### Lattice parameter b, lattice parameter a and density of crystals of space group P2/m that contain nitrogen

The table lists the lattice parameter b, lattice parameter a and density of 17 crystals of space group P2/m that contain nitrogen, calculated with WC in SIESTA. The calculations do not tell us if every crystal here can be made. Some of them have not been made and exist only on paper.

| crystal | b (Å) | a (Å) | density (g/cm³) |
|---|---|---|---|
| Zr2HfN3 | 3.2108 | 5.576 | 9.5 |
| HfNb7N8 | 3.1124 | 5.430 | 9.1 |
| ZrMo3N4 | 2.9090 | 4.997 | 8.7 |
| ScAlGaInN4 | 3.1029 | 5.354 | 6.1 |
| YScGaInN4 | 3.2241 | 5.670 | 6.4 |
| TiNb7N8 | 3.0878 | 5.363 | 8.0 |
| ScGaInBN4 | 3.4145 | 5.401 | 4.8 |
| WMoN | 2.8823 | 5.001 | 13.6 |
| ZrNb2MoN4 | 2.9428 | 5.078 | 8.2 |
| Nb7MoN8 | 3.0915 | 5.389 | 8.4 |
| YScAlInN4 | 3.2442 | 5.442 | 5.9 |
| NbMo3N4 | 2.8671 | 4.952 | 9.0 |
| YSc2InN4 | 3.2852 | 5.638 | 5.8 |
| ZrNb7N8 | 3.1198 | 5.422 | 8.2 |
| HfMo3N4 | 2.9047 | 4.976 | 10.5 |
| HfNb2N3 | 3.1333 | 5.456 | 10.3 |
| YAl2InN4 | 3.1597 | 5.372 | 5.9 |

Compared pair by pair, the crystal whose lattice parameter a is larger usually has the larger lattice parameter b too. Zr2HfN3 and ScGaInBN4 run counter to this tendency. The lattice parameter a of Zr2HfN3 (5.576 Å) exceeds that of ScGaInBN4 (5.401 Å), whereas the lattice parameter b of Zr2HfN3 (3.2108 Å) is smaller than that of ScGaInBN4 (3.4145 Å). For the 6 entries that contain molybdenum, the mean lattice parameter a comes to 5.066 Å. The other entries average 5.466 Å.